**Calculated change in volume per atom and distance to the site's neighbours of lithium-doped crystals that contain oxygen**

The table below lists the change in volume per atom and distance to the site's neighbours of 9 lithium-doped crystals that contain oxygen, all of which I calculated with SevenNet-l3i5 in SevenNet.

| crystal | crystal structure | defect | change in volume (%) | mean distance to neighbours (Å) |
|---|---|---|---|---|
| Ta2Cd2O7 | Fd-3m | Li-doped, cell of 44 atoms | 0.622 | 2.12 |
| MgZnGe2O6 | R3 | Li-doped, cell of 40 atoms | 0.378 | 2.19 |
| ZnCd3O4 | P-43m | Li-doped, cell of 32 atoms | −0.315 | 2.07 |
| MgZnO2 | P3m1 | Li-doped, cell of 36 atoms | −0.534 | 2.02 |
| MgO | Pm-3n | Li-doped, cell of 24 atoms | −0.573 | 2.04 |
| NaMgBO3 | C2/c | Li-doped, cell of 36 atoms | −0.887 | 2.45 |
| MgZnSiO4 | Imma | Li-doped, cell of 28 atoms | −0.977 | 2.13 |
| Mg4ZnO5 | R-3m | Li-doped, cell of 40 atoms | −1.093 | 2.18 |
| CaCu2O3 | Pmmn | Li-doped, cell of 24 atoms | −1.278 | 2.07 |

The change in volume per atom and the distance to the site's neighbours do not seem to be related in any clear way here. The distance to the site's neighbours ranges from 2.02 Å for Li-doped MgZnO2 to 2.45 Å for Li-doped NaMgBO3.